## Debye temperature and elastic constant C44 of crystals that contain mercury

The table lists the Debye temperature and elastic constant C44 of 10 crystals that contain mercury. All values were calculated with PBEsol in Quantum ESPRESSO.

<table>
<tr><th>crystal</th><th>elastic Debye temperature (K)</th><th>C44 (GPa)</th></tr>
<tr><td>Ti3Hg (Cu3Au type)</td><td>328.56</td><td>68</td></tr>
<tr><td>BeHgS2 (R3m)</td><td>274.34</td><td>30</td></tr>
<tr><td>ZnHgS2 (P3m1)</td><td>225.35</td><td>20</td></tr>
<tr><td>CdHgS2 (P-4m2)</td><td>186.22</td><td>25</td></tr>
<tr><td>Cd2HgSeS2 (I-4m2)</td><td>184.76</td><td>23</td></tr>
<tr><td>Rb2HgO2 (I4/mmm)</td><td>173.53</td><td>9</td></tr>
<tr><td>HgF2 (fluorite)</td><td>170.62</td><td>6</td></tr>
<tr><td>Cd2HgTe3 (I-4m2)</td><td>150.14</td><td>19</td></tr>
<tr><td>Cd2HgTe3 (P3m1)</td><td>148.21</td><td>12</td></tr>
<tr><td>Ga2Hg (antifluorite)</td><td>70.77</td><td>5</td></tr>
</table>

- Among these crystals, Ti3Hg has the highest Debye temperature (328.56 K) and Ga2Hg the lowest Debye temperature (70.77 K).
- Where the Debye temperature is higher, the elastic constant C44 is mostly higher too.
- Not every crystal fits. Rb2HgO2 has the higher Debye temperature (173.53 K, against 150.14 K for Cd2HgTe3 (I-4m2)) but the lower elastic constant C44 (9 GPa, against 19 GPa).